Minimum direct gaps of crystals that contain carbon

We calculated the minimum direct gaps of 10 crystals that contain carbon with HSE06@PBE, using GPAW. The table collects the results. All structures were first relaxed with PBEsol. The calculations here then started from them. Mean atomic mass comes straight from the formula, not from the calculations.

| crystal | structure | minimum direct gap (eV) | mean atomic mass (u) |
|---|---|---|---|
| CO2 | Pccn | 8.170 | 14.67 |
| ZnCdC2O6 | R-3 | 6.088 | 29.78 |
| NaC | I4_1/acd | 4.722 | 17.50 |
| SrSe2C2N2 | C2/c | 4.421 | 42.51 |
| Si3CO8 | Cmmm | 4.138 | 18.69 |
| ZrSi5C6 | P3m1 | 1.787 | 25.31 |
| HfSiC2 | Cm | 1.576 | 57.65 |
| ZrC | P6_3mc | 1.377 | 51.62 |
| SnH5CI3N2 | Amm2 | 0.901 | 45.37 |
| Ca6P2TeC | P4/mmm | 0.565 | 44.20 |

The minimum direct gap ranges from 0.565 eV for Ca6P2TeC up to 8.170 eV for CO2. Crystals with a higher mean atomic mass mostly have a smaller minimum direct gap. Ca6P2TeC and HfSiC2 are one counterexample. The mean atomic mass of HfSiC2 (57.65 u) is higher than that of Ca6P2TeC (44.20 u), but the minimum direct gap of HfSiC2 (1.576 eV) is larger than that of Ca6P2TeC (0.565 eV). Averaged over the 3 crystals that contain oxygen, the minimum direct gap is 6.132 eV. Over the remaining ones it is 2.193 eV.

Not all of these crystals are necessarily makeable, and the calculations do not show which are. Some exist only on paper.